Calculated density of states near the Fermi level and defect formation energy for point defects in crystals that contain zinc

What follows is a table of 10 point defects in crystals that contain zinc. For each, the density of states near the Fermi level and defect formation energy come from calculations with PBEsol, carried out in VASP 6.6.1.

| crystal | crystal structure | defect | DOS within 0.4 eV of the Fermi level (states/eV per atom) | defect formation energy (eV) |
|---|---|---|---|---|
| Zr3ZnCu2 | Fd-3m | Zn-on-Zr antisite, cell of 24 atoms | 0.97 | 0.112 |
| La2ZnPtGe2 | P-6m2 | La vacancy, cell of 23 atoms | 0.63 | 4.126 |
| TiZnTe4 | P2/m | Ti vacancy, cell of 23 atoms | 0.50 | 2.879 |
| ZnAgPt2 | Pmmm | Pt-on-Zn antisite, +1% biaxial strain in the (100) plane, cell of 32 atoms | 0.45 | 1.084 |
| ZnCu2PbS4 | I-4 | Zn vacancy, cell of 31 atoms | 0.40 | 2.356 |
| Zn2NiCu | Pmmm | Cu-on-Ni antisite, cell of 32 atoms | 0.37 | 0.363 |
| LiZn3CdPt3 | P-4m2 | Zn vacancy (next to 4 Cd, 4 Pt and 4 Zn), cell of 31 atoms | 0.34 | 0.658 |
| SrZn13 | Fm-3c | Sr interstitial, cell of 29 atoms | 0.24 | 7.210 |
| NaZnSb | P4/nmm | Na interstitial, −1.5% biaxial strain in the (001) plane, cell of 25 atoms | 0.16 | 1.085 |
| ZnSiSbAs | R3m | As vacancy, cell of 27 atoms | 0.16 | 2.060 |

There is no evident pattern connecting the density of states near the Fermi level with the defect formation energy among these crystals. No crystal here exceeds the Sr interstitial in SrZn13 in defect formation energy, which reaches 7.210 eV, and none falls below the Zn-on-Zr antisite in Zr3ZnCu2, at 0.112 eV.

Each defect here is neutral, and its energy is defined with respect to the pure elements, with which atoms are exchanged.